**Computed band gap and heat capacity at 300 K for a set of crystals with the fluorite structure**

The table lists the band gap and heat capacity at 300 K of 9 crystals with the fluorite structure. All values were calculated with PBEsol in Quantum ESPRESSO 7.5.

| crystal | band gap (eV) | isobaric heat capacity at 300 K (J/(K·mol of atoms)) |
|---|---|---|
| SrI2 | 2.95 | 25.87 |
| BaBr2 | 4.55 | 25.51 |
| SiPb2 | 0.00 | 25.14 |
| SrCl2 | 5.26 | 24.90 |
| PdGe2 | 0.00 | 24.75 |
| PtGe2 | 0.00 | 24.69 |
| NiGe2 | 0.00 | 24.39 |
| PtSi2 | 0.00 | 22.61 |
| NbH2 | 0.00 | 9.62 |

Where the band gap is larger, the heat capacity at 300 K is usually higher as well. The trend does not hold for SrCl2 relative to SrI2. The band gap is larger for SrCl2 (5.26 eV) than for SrI2 (2.95 eV). The heat capacity at 300 K of SrCl2 (24.90 J/(K·mol of atoms)) is nonetheless lower than that of SrI2 (25.87 J/(K·mol of atoms)). At 25.87 J/(K·mol of atoms), the heat capacity at 300 K of SrI2 is the highest in the set. At 9.62 J/(K·mol of atoms), that of NbH2 is the lowest.